# Crystals that contain iridium: basal-plane Drude plasma energy, shear modulus and elastic constant C11

For 10 crystals that contain iridium, the table gives the basal-plane Drude plasma energy, shear modulus and elastic constant C11 as calculated with r2SCAN in the unnamed plane-wave code.

\begin{tabular}{lrrrr}
\hline
crystal & structure & basal-plane Drude plasma energy (eV) & shear modulus (GPa) & C11 (GPa) \\
\hline
PtRhIr2 & P4mm & 8.25 & 170 & 592 \\
CuPtIrRu & P4mm & 6.30 & 141 & 534 \\
CuIr2W & P4/mmm & 7.90 & 134 & 517 \\
CuAgIrRu & P4mm & 5.44 & 98 & 390 \\
Ta2IrW & P4/mmm & 5.21 & 92 & 375 \\
NiAgIr2 & P4/mmm & 7.16 & 88 & 363 \\
Al2RhIr & P4/mmm & 4.53 & 113 & 356 \\
CuIr2 & I4/mcm & 2.98 & 59 & 345 \\
Ta2CuIr & I4/mmm & 5.62 & 70 & 273 \\
ScIrSi3 & I4mm & 4.17 & 46 & 188 \\
\hline
\end{tabular}

The highest basal-plane Drude plasma energy belongs to PtRhIr2, with 8.25 eV. At the other end, the basal-plane Drude plasma energy of CuIr2 is lowest, with 2.98 eV. The data show a broad trend in which the elastic constant C11 is higher where the basal-plane Drude plasma energy is higher. NiAgIr2 departs from this trend: its basal-plane Drude plasma energy is higher than that of CuAgIrRu (7.16 eV against 5.44 eV), yet its elastic constant C11 is lower (363 GPa against 390 GPa).